### Crystals that contain silicon and their band gaps

We calculated the band gaps of 17 crystals that contain silicon at the PBE0 level with VASP. The values are listed in the table below. The atomic positions and cell parameters used were those obtained from a previous PBEsol relaxation. The mean atomic mass is fixed by the chemical formula and is therefore not a result of the calculations.

```
crystal,structure,mean atomic mass (u),band gap (eV)
Si4GeSn,Pmma,50.61,1.3
Si3Ge,P3m1,39.22,1.6
Si10Ge5Sn,P1,47.67,1.8
Zr3SiO8,P-43m,35.81,6.5
TiSi2O6,C222,22.23,6.8
TiSiO4,I-4,23.32,6.6
Li4Al4SiGe3,P-43m,31.81,1.0
Ti3SiO8,Cmmm,24.97,3.9
Ti2SiPb3O9,P4/mmm,59.29,3.0
Si3GeO8,Cmmm,23.74,6.8
SiGe3O8,C2,31.16,6.5
GeSiC2,R3m,31.18,3.0
Mg2SiO4,spinel,20.10,7.7
Si4GeSn,I-4m2,50.61,1.6
Mg4HfSiO8,F-43m,30.84,6.8
ZrSi2O6,C222,27.04,7.5
SiO2,P3_121,20.03,8.4
```

Across the table, the band gap is largest for SiO2 (8.4 eV) and smallest for Li4Al4SiGe3 (1.0 eV). On the whole, the band gap tends to be smaller where the mean atomic mass is higher.

Ti2SiPb3O9 and Li4Al4SiGe3 provide a counterexample. The mean atomic mass of Ti2SiPb3O9 is higher (59.29 u against 31.81 u), but the band gap of Ti2SiPb3O9 is larger (3.0 eV against 1.0 eV). Averaged over the 11 crystals that contain oxygen, the band gap is 6.4 eV. For the other crystals the average is 1.7 eV. SiGe3O8 and GeSiC2 have almost the same mean atomic mass (31.16 u and 31.18 u) but clearly different values of band gap (6.5 eV and 3.0 eV). These results do not establish that every crystal considered can be produced, and a number of them remain purely hypothetical.